# Calculated outward shift of the neighbours and defect formation energy for yttrium vacancies

The table lists the outward shift of the neighbours and defect formation energy of 16 yttrium vacancies, calculated with MACE-MPA-0 in MACE 0.3.16.

```
crystal	crystal structure	defect	mean outward shift of neighbours (Å)	defect formation energy (eV)
YHfFe4	F-43m	Y vacancy, cell of 23 atoms	-0.088	1.889
Y2TaNbO8	C2	Y vacancy (site 1 of 2), cell of 23 atoms	0.244	12.687
YMgBiSb	P4/nmm	Y vacancy, cell of 31 atoms	-0.013	1.585
LaYO3	P3m1	Y vacancy, cell of 29 atoms	0.456	9.717
YAl2N3	P-3m1	Y vacancy, cell of 23 atoms	0.061	5.170
YNi2Si2	I4/mmm	Y vacancy, cell of 24 atoms	-0.006	4.421
YSc4N5	I4/mmm	Y vacancy, cell of 49 atoms	0.101	7.105
Y2Se3	–	Y vacancy, sheet, cell of 34 atoms	-0.011	4.880
YB6	Pm-3m	Y vacancy, cell of 27 atoms	0.004	3.541
Y3Sc4InN8	Pm	Y vacancy (site 3 of 3), cell of 31 atoms	0.114	7.082
YBe2BrN2	P-6m2	Y vacancy, cell of 23 atoms	0.027	2.514
YPt2	cubic Laves	Y vacancy, cell of 23 atoms	-0.088	1.766
YMg2	P6_3/mmc	Y vacancy, cell of 35 atoms	0.025	1.821
YTaW4	F-43m	Y vacancy, cell of 23 atoms	-0.053	4.147
Y4AsClO4	P2/m	Y vacancy (site 2 of 2), cell of 29 atoms	0.343	5.152
YAl2	cubic Laves	Y vacancy, cell of 23 atoms	-0.009	2.367
```

In most of the table, where the defect formation energy is higher, the outward shift of the neighbours is larger as well. The tendency does not hold for the Y vacancy in YTaW4 and the Y vacancy in YMg2. The defect formation energy of the Y vacancy in YTaW4, 4.147 eV, is higher than that of the Y vacancy in YMg2, 1.821 eV, but its outward shift of the neighbours, -0.053 Å, is smaller than the 0.025 Å of the Y vacancy in YMg2.

The Y vacancy in YAl2N3 and the Y vacancy in Y4AsClO4 have nearly the same defect formation energy (5.170 eV and 5.152 eV) but clearly different outward shifts of the neighbours (0.061 Å and 0.343 Å). Of the crystals listed, the Y vacancy in Y2TaNbO8 has the highest defect formation energy, 12.687 eV, and the Y vacancy in YMgBiSb has the lowest, 1.585 eV.